**Net spin moment per atom and density of states near the Fermi level of crystals of three elements**

For 14 crystals of three elements, we worked out the net spin moment per atom and density of states near the Fermi level. The method was PBE, and the program was GPAW. The table shows the values. The crystal structures were relaxed with LDA before these calculations. The mean atomic mass is fixed by the formula. The calculations do not change it.

| crystal | structure | net moment per atom (μB) | mean atomic mass (u) | DOS within 0.2 eV of the Fermi level (states/eV per atom) |
|---|---|---|---|---|
| Ta2MnFe | P4/mmm | 0.2 | 118.17 | 0.635 |
| AlFe2Mo | Heusler | 0.2 | 58.66 | 0.858 |
| MnSiSb2 | P3m1 | 0.8 | 81.64 | 0.482 |
| TiNbO4 | P-4m2 | 0.1 | 34.13 | 0.701 |
| Fe3RhN | Pm-3m | 1.4 | 56.89 | 1.185 |
| ZrTa2Fe | P4/mmm | 0.2 | 127.24 | 0.884 |
| Fe4Si3Pb | R3 | 0.5 | 64.35 | 0.875 |
| MnGaPt | P6_3/mmc | 1.1 | 106.58 | 0.524 |
| CoWAs | P4/nmm | 0.1 | 105.90 | 0.875 |
| FeHSe2 | Pnnm | 0.2 | 53.70 | 0.398 |
| AlCo2Mo | Heusler | 0.7 | 60.20 | 0.852 |
| Co2IBr3 | P-6m2 | 0.5 | 80.75 | 1.648 |
| Fe5Ni2Pt3 | P2/m | 1.6 | 98.19 | 0.597 |
| Co2NiCu | Cm | 0.9 | 60.03 | 1.083 |

For these crystals, the mean atomic mass does not follow the net spin moment per atom in any clear way.